### Films that contain nickel: calculated net spin moment per atom, work function and density of states near the Fermi level

Using VASP at the r2SCAN level, we have calculated the net spin moment per atom, work function and density of states near the Fermi level of 15 films that contain nickel. The results are collected in the table below. Structural relaxation was carried out beforehand at the PBEsol level.

```
crystal          crystal structure                    film  net moment per atom (μB)  work function (eV)  DOS within 0.2 eV of the Fermi level (states/eV per atom)
Ni2PdPt(001)                     –  9 Å, Pt at the surface                      0.62                5.29                                                       0.82
FeNi2Pd2Pt(100)                 C2                   6.5 Å                      1.00                5.05                                                       0.87
Fe2CoNi(110)                  Pmmm                   8.1 Å                      2.02                4.94                                                       0.95
Ni5Pd(001)                    P2/m                  12.2 Å                      0.70                4.81                                                       1.20
MnFe2Ni3(110)                 Pmmm                   6.1 Å                      1.90                4.78                                                       0.78
Fe2Ni5(100)                   C2/m                   5.0 Å                      1.41                4.61                                                       1.02
Co4Ni(001)                    Immm                   6.1 Å                      1.61                4.50                                                       0.87
FeCoNi(100)                   I4mm                   4.9 Å                      1.84                4.47                                                       0.92
MnNi2Sn(110)               Heusler                   8.4 Å                      1.16                4.45                                                       0.59
MnFeNiPd(110)                 P4mm                   5.7 Å                      2.08                4.45                                                       0.58
Co3Ni2(001)                   C2/m                   7.7 Å                      1.42                4.44                                                       1.01
NiCu2(100)                    Immm                   3.7 Å                      0.21                4.44                                                       0.51
CoNiCu(11-20)                 P3m1                   3.7 Å                      0.92                4.35                                                       0.68
NiCu(001)                        –  8 Å, Cu at the surface                      0.19                4.33                                                       0.98
Co2NiCu2(001)                 Immm                  18.6 Å                      0.85                4.16                                                       0.82
```

The work function and the net spin moment per atom do not appear to be related in any systematic way here. For MnNi2Sn(110) and NiCu2(100), the work function differs only slightly (4.45 eV versus 4.44 eV), while the net spin moment per atom differs clearly (1.16 μB versus 0.21 μB).